### Values of Young's modulus, maximum zone-centre phonon frequency without LO shift and elastic constant C11 in crystals of three elements

The table lists the Young's modulus, maximum zone-centre phonon frequency without LO shift and elastic constant C11 of 12 crystals of three elements. All values come from calculations with PET-OMat-S in UPET.

| crystal | structure | Young's modulus (GPa) | max. phonon at Γ, no LO shift (cm⁻¹) | C11 (GPa) |
|---|---|---|---|---|
| Pb5Te4S | I4/mmm | 50.16 | 185.11 | 64 |
| Ge3SnPb2 | I-4m2 | 55.33 | 198.61 | 74 |
| LiAlS2 | R3m | 50.13 | 556.76 | 88 |
| Zn3Cd3P4 | P-43m | 46.31 | 343.69 | 91 |
| Zr2VC | P6_3/mmc | 120.05 | 531.72 | 204 |
| FeCoPd2 | P4/mmm | 198.89 | 227.89 | 212 |
| CoMoSi4 | R-3m | 199.80 | 404.82 | 231 |
| AlCo2Pt | I4/mmm | 154.23 | 292.03 | 241 |
| YSc2N3 | P-3m1 | 320.98 | 606.09 | 356 |
| Sc5Al2N7 | R-3m | 353.64 | 685.62 | 408 |
| PrRu3C2 | P6/mmm | 332.33 | 584.68 | 443 |
| Hf2CrN3 | P-3m1 | 361.52 | 539.07 | 461 |

Of all entries, Sc5Al2N7 has the highest maximum zone-centre phonon frequency without LO shift (685.62 cm⁻¹) and Pb5Te4S the lowest maximum zone-centre phonon frequency without LO shift (185.11 cm⁻¹). A higher maximum zone-centre phonon frequency without LO shift generally goes along with a higher elastic constant C11 in this table, although the trend is not strict.

LiAlS2 runs against this trend. Its maximum zone-centre phonon frequency without LO shift is higher than that of AlCo2Pt (556.76 cm⁻¹ against 292.03 cm⁻¹), yet its elastic constant C11 is lower (88 GPa against 241 GPa). A similar maximum zone-centre phonon frequency without LO shift does not mean a similar elastic constant C11: Zr2VC has 531.72 cm⁻¹ and 204 GPa, Hf2CrN3 has 539.07 cm⁻¹ and 461 GPa.